# Point defects in crystals that contain hafnium: defect formation energy and outward shift of the neighbours

The workflow computed defect formation energy and outward shift of the neighbours for 16 point defects in crystals that contain hafnium. It used MACE-MPA-0 as the method and MACE as the program. The results are collected in the following table.

```json
[
  {"crystal": "HfTeS", "crystal structure": "–", "defect": "Hf vacancy, sheet, cell of 35 atoms", "defect formation energy (eV)": 4.65, "mean outward shift of neighbours (Å)": 0.320},
  {"crystal": "ZrHf2C3", "crystal structure": "P-3m1", "defect": "Hf vacancy, cell of 23 atoms", "defect formation energy (eV)": 8.24, "mean outward shift of neighbours (Å)": 0.099},
  {"crystal": "Zr2Hf2TiN5", "crystal structure": "C2/m", "defect": "Hf vacancy, cell of 29 atoms", "defect formation energy (eV)": 2.75, "mean outward shift of neighbours (Å)": 0.095},
  {"crystal": "Zr4HfN5", "crystal structure": "I4/m", "defect": "Zr vacancy, cell of 29 atoms", "defect formation energy (eV)": 2.59, "mean outward shift of neighbours (Å)": 0.065},
  {"crystal": "HfTa2C3", "crystal structure": "P-3m1", "defect": "Hf vacancy, cell of 23 atoms", "defect formation energy (eV)": 5.88, "mean outward shift of neighbours (Å)": 0.060},
  {"crystal": "ZrHf5N6", "crystal structure": "C2/m", "defect": "Zr-on-Hf antisite (site 1 of 3), cell of 36 atoms", "defect formation energy (eV)": 0.13, "mean outward shift of neighbours (Å)": 0.054},
  {"crystal": "Ba2SrHf3O9", "crystal structure": "Cmmm", "defect": "O vacancy (site 3 of 4), cell of 29 atoms", "defect formation energy (eV)": 6.56, "mean outward shift of neighbours (Å)": 0.037},
  {"crystal": "ZrHfO4", "crystal structure": "Pc", "defect": "Zr-on-Hf antisite, cell of 24 atoms", "defect formation energy (eV)": 0.62, "mean outward shift of neighbours (Å)": 0.022},
  {"crystal": "Sr2HfRuO6", "crystal structure": "I4/m", "defect": "O vacancy (6-fold site), cell of 29 atoms", "defect formation energy (eV)": 4.61, "mean outward shift of neighbours (Å)": -0.010},
  {"crystal": "Hf3Al4C6", "crystal structure": "R-3m", "defect": "Al-on-Hf antisite (site 2 of 2), cell of 52 atoms", "defect formation energy (eV)": 3.65, "mean outward shift of neighbours (Å)": -0.017},
  {"crystal": "ZrHfCN", "crystal structure": "R3m", "defect": "Hf-on-Zr antisite, cell of 28 atoms", "defect formation energy (eV)": -0.23, "mean outward shift of neighbours (Å)": -0.024},
  {"crystal": "Hf3Ge2", "crystal structure": "P4/mbm", "defect": "Hf vacancy (4-fold site), cell of 29 atoms", "defect formation energy (eV)": 1.43, "mean outward shift of neighbours (Å)": -0.024},
  {"crystal": "HfGe2", "crystal structure": "Cmcm", "defect": "Hf vacancy, cell of 29 atoms", "defect formation energy (eV)": 1.05, "mean outward shift of neighbours (Å)": -0.079},
  {"crystal": "HfTiSi4", "crystal structure": "P2_1/m", "defect": "Hf vacancy, cell of 23 atoms", "defect formation energy (eV)": 3.69, "mean outward shift of neighbours (Å)": -0.103},
  {"crystal": "ZrHf2GeO8", "crystal structure": "P2/m", "defect": "Ge-on-Hf antisite, cell of 24 atoms", "defect formation energy (eV)": 6.30, "mean outward shift of neighbours (Å)": -0.108},
  {"crystal": "HfGeO4", "crystal structure": "P6_3mc", "defect": "O vacancy (site 2 of 2), cell of 35 atoms", "defect formation energy (eV)": 4.52, "mean outward shift of neighbours (Å)": -0.344}
]
```

- Of all crystals in the table, the Hf vacancy in HfTeS has the largest outward shift of the neighbours, with 0.320 Å. The O vacancy in HfGeO4 has the smallest, with −0.344 Å.
- No clear tendency links the outward shift of the neighbours to the defect formation energy in these data.
- Consider the 4 crystals that contain germanium. Their outward shift of the neighbours averages −0.139 Å. The remaining crystals average 0.050 Å.

The defects are neutral. Their energies refer to atoms exchanged with the pure elements.